Calculated density, electronic permittivity and static permittivity: crystals that contain nitrogen

Calculated density, electronic permittivity and static permittivity of 15 crystals that contain nitrogen are given below. Method: r2SCAN+D3(BJ)-ATM. Program: unnamed code.

| crystal | structure | density (g/cm³) | electronic relative permittivity | static relative permittivity |
|---|---|---|---|---|
| AgPN2 | I-42d | 6.3 | 5.5 | 10.99 |
| Sc3InN4 | Pmm2 | 4.7 | 6.7 | 21.89 |
| ZnCd2C3N6 | C2/m | 4.7 | 4.3 | 12.76 |
| Zr2N2O | I4/mmm | 4.2 | 5.3 | 13.94 |
| Al3InN4 | P3m1 | 4.5 | 4.9 | 9.13 |
| CaAlNO | Pmc2_1 | 3.1 | 3.9 | 8.89 |
| Ag2AsPN4 | I-4 | 6.7 | 6.0 | 11.40 |
| BN | zinc blende | 3.5 | 4.4 | 6.91 |
| Sc4AlN5 | C2/m | 4.3 | 8.8 | 43.55 |
| Sc4InN5 | I4/m | 5.2 | 8.7 | 39.53 |
| ZrTiN2O | I4mm | 3.8 | 6.5 | 22.99 |
| ScAlN2 | R-3m | 4.3 | 7.1 | 28.97 |
| Si2GeN4 | Imma | 5.0 | 5.3 | 13.29 |
| BN | wurtzite | 3.5 | 4.5 | 6.83 |
| GaN | wurtzite | 6.2 | 5.4 | 9.80 |

The static permittivity of Sc4AlN5, 43.55, is the highest in the table. That of BN (wurtzite), 6.83, is the lowest. The table shows a tendency toward a higher electronic permittivity in crystals with a higher static permittivity. Against the tendency: static permittivity 12.76 for ZnCd2C3N6 and 9.13 for Al3InN4, electronic permittivity 4.3 and 4.9. The electronic permittivity of ZnCd2C3N6 is thus lower despite its higher static permittivity. The 4 crystals that contain scandium have a mean static permittivity of 33.48, the others one of 11.54.